For 6 crystals of space group P3_221, we calculated the minimum optical phonon frequency, density, lattice parameter a and maximum zone-centre phonon frequency without LO shift with r2SCAN as implemented in the unnamed code.

| crystal | min. optical phonon at Γ (cm⁻¹) | density (g/cm³) | a (Å) | max. phonon at Γ, no LO shift (cm⁻¹) |
|---|---|---|---|---|
| SnO2 | 100.6 | 4.99 | 5.2756 | 795.48 |
| GeO2 | 120.9 | 4.26 | 4.9882 | 944.03 |
| SiO2 | 129.1 | 2.64 | 4.9207 | 1163.59 |
| HgTe | 20.8 | 8.31 | 4.6765 | 176.78 |
| HgSe | 29.8 | 8.34 | 4.4146 | 227.28 |
| CO2 | 210.1 | 3.42 | 4.0192 | 1193.10 |

The order by maximum zone-centre phonon frequency without LO shift matches the order by minimum optical phonon frequency without exception.